Results for crystals of space group Pm: mean nearest-neighbour distance, minimum direct gap, density and formation energy

The following values of mean nearest-neighbour distance, minimum direct gap, density and formation energy were obtained from PBE calculations in CP2K 2026.2 for 10 crystals of space group Pm.

```
crystal      mean nearest-neighbour distance (Å)  minimum direct gap (eV)  density (g/cm³)  formation energy (eV/atom)
LaLuSc2O6                                 2.1217                    3.410            6.078                      −3.376
TaNbBi2O8                                 2.0580                    2.579            7.689                      −1.913
K2Y2S3O                                   2.6594                    2.358            3.134                      −2.109
HfSi2SnO8                                 1.8730                    2.117            6.455                      −2.384
Y2Tl2S3O                                  2.6374                    1.831            5.758                      −1.758
ZrSi2SnO8                                 1.8769                    1.809            5.202                      −2.314
ZnAl2SnN4                                 1.9371                    0.837            4.946                      −0.596
Zn8Te3Se2S3                               2.4632                    0.795            4.902                      −0.646
Cd3HgSe2S2                                2.6094                    0.231            5.562                      −0.530
Ga5InAs4P2                                2.4559                    0.218            4.790                      −0.344
```

As a general tendency, the formation energy is lower where the minimum direct gap is larger. An exception is found in TaNbBi2O8 and HfSi2SnO8: although the minimum direct gap of TaNbBi2O8 is larger (2.579 eV against 2.117 eV), its formation energy is higher than that of HfSi2SnO8 (−1.913 eV/atom against −2.384 eV/atom).

These calculations say nothing about whether each crystal can be made. Some of them exist only on paper.